### Computed band gaps for a set of crystals that contain selenium

For 6 crystals that contain selenium, the band gaps were calculated with PBE, using GPAW. The table collects the results. The geometries are those obtained by relaxing each crystal with PBEsol. Unlike the other columns, the mean atomic mass comes from the chemical formula, not from the calculations.

```
crystal,structure,band gap (eV),mean atomic mass (u)
Sn2Pb3Te4Se,Cm,0.212,144.8
CdGePbSe4,I-4,1.306,101.2
Cd3Se2S,I-4m2,0.726,87.9
CdCu2SnSe4,I-42m,0.000,84.3
InBSeF4,F-43m,0.000,40.1
Na6GeSe,P-6m2,0.000,36.2
```

In general, the mean atomic mass is higher where the band gap is larger, though not in every case. CdGePbSe4 and Sn2Pb3Te4Se go against the tendency. With 1.306 eV against 0.212 eV, the band gap of CdGePbSe4 is larger, while its mean atomic mass, 101.2 u, is lower than that of Sn2Pb3Te4Se, 144.8 u.